# Calculated formation energy and lattice parameter a for a set of crystals with the cubic Laves structure

The table lists formation energy and lattice parameter a for 12 crystals with the cubic Laves structure, calculated at the MACE-MPA-0 level with MACE. Mean atomic masses derive from the chemical formulas, not from the calculations.

```
crystal	mean atomic mass (u)	formation energy (eV/atom)	a (Å)
LaIr2	174.45	-0.720	7.752
ZrZn2	73.99	-0.302	7.372
CsBi2	183.62	-0.288	9.798
RbBi2	167.81	-0.278	9.708
KBi2	152.35	-0.278	9.597
SrIr2	157.35	-0.266	7.747
YSn2	108.78	-0.246	8.725
CsHg2	178.03	-0.217	9.768
NaBi2	146.98	-0.121	9.355
MgRu2	75.48	0.168	7.275
Fe2Ni	56.79	0.192	6.569
Hf2Ta	179.31	0.516	7.889
```

The lattice parameter a ranges from 6.569 Å for Fe2Ni to 9.798 Å for CsBi2. Lattice parameter a and mean atomic mass tend to increase together across the table. Compared with Hf2Ta, RbBi2 has a larger lattice parameter a, 9.708 Å against 7.889 Å, but a lower mean atomic mass, 167.81 u against 179.31 u. Along NaBi2 9.355 Å, KBi2 9.597 Å, RbBi2 9.708 Å, CsBi2 9.798 Å, each step down the group increases the lattice parameter a. The mean lattice parameter a is 9.614 Å for the 4 crystals that contain bismuth and 7.887 Å for all others.